For 11 point defects in crystals that contain nitrogen, the change in volume per atom, gap between filled and empty levels, substitution energy and maximum atomic spin moment were calculated with r2SCAN+rVV10 using the unnamed code, and the results are given in the following table.

```
crystal     crystal structure                      defect  change in volume (%)  gap between filled and empty levels (eV)  substitution energy (eV)  max. spin moment of an atom (μB)
AlN               zinc blende  Ni-doped, cell of 54 atoms                 0.193                                      1.35                     4.955                              1.74
ZnCN2                   I-42d  Ge-doped, cell of 32 atoms                 5.994                                      0.54                     4.121                              0.11
ScAl2In3N6               P31m  Hg-doped, cell of 36 atoms                 0.384                                      0.00                     3.759                              0.20
Ge3N4                  P6_3/m  Mn-doped, cell of 42 atoms                 0.148                                      0.37                     1.001                              2.49
Y2CN2O2              P6_3/mmc  Al-doped, cell of 42 atoms                 2.591                                      0.00                     3.757                              0.15
BN                      P-6m2  Si-doped, cell of 48 atoms                11.861                                      1.18                     8.735                              0.13
MnCN2                    R-3m  Ge-doped, cell of 32 atoms                 5.041                                      0.00                     4.962                              4.36
SiN2                     Pa-3  Zn-doped, cell of 48 atoms                 1.368                                      0.12                     5.630                              0.22
Si2N2O                 Cmc2_1  Cd-doped, cell of 40 atoms                 2.269                                      0.17                     9.139                              0.50
GaN                  wurtzite  Te-doped, cell of 36 atoms                 3.228                                      0.00                     7.141                              0.18
AlIn3N4                 P-43m  Fe-doped, cell of 32 atoms                 0.725                                      0.35                     3.296                              3.61
```

No clear relation between the change in volume per atom and the gap between filled and empty levels was apparent in this table.

The defects considered here were neutral. Their energies were calculated for atoms exchanged with the pure elements.